We calculated the ionisation energy and surface energy relative to the bulk and H2 of 15 films that contain silicon with PBEsol, using Quantum ESPRESSO 7.5, and collect the values below.

| crystal | crystal structure | film | ionisation energy (eV) | surface energy against bulk and H2 (J/m²) |
|---|---|---|---|---|
| SiGeSn2(11-20) | R3m | 8.6 Å, H-capped | 4.5 | 0.35 |
| Si5Ge(100) | I-4m2 | 7.7 Å, H-capped | 4.7 | 0.18 |
| Si5C(100) | I-4m2 | 7.1 Å, H-capped | 4.0 | −0.32 |
| Si3Ge(100) | Fmm2 | 9.7 Å, H-capped | 4.6 | 0.22 |
| Si3Ge2C(100) | I-4m2 | 3.7 Å, H-capped | 4.4 | −0.13 |
| SiGe(100) | C2/m | 12.8 Å, H-capped | 4.5 | 0.24 |
| Si2GeSn(11-20) | P3m1 | 4.1 Å, H-capped | 5.5 | 0.20 |
| Si5Sn(11-20) | P3m1 | 5.9 Å, H-capped | 4.8 | 0.10 |
| Si3GeSn2(010) | Imm2 | 8.3 Å, H-capped | 4.4 | 0.25 |
| SiSn3(11-20) | P3m1 | 6.6 Å, H-capped | 5.0 | 0.32 |
| SiGe7(001) | C2/m | 8.0 Å, H-capped | 4.5 | 0.31 |
| Si3Sn(100) | P2/m | 11.4 Å, H-capped | 4.4 | 0.25 |
| SiC(10-10) | wurtzite | 5.3 Å, H-capped | 5.1 | −0.02 |
| SiSn(10-11) | R-3m | 7.1 Å, H-capped | 4.3 | 0.31 |
| Si4GeSn(010) | Imm2 | 8.0 Å, H-capped | 4.4 | 0.22 |

The surface energy relative to the bulk and H2 spans from −0.32 J/m² for Si5C(100) to 0.35 J/m² for SiGeSn2(11-20). Across the table, the surface energy relative to the bulk and H2 and the ionisation energy vary without a clear connection. The mean surface energy relative to the bulk and H2 is −0.16 J/m² for the 3 crystals that contain carbon and 0.25 J/m² for the remaining ones.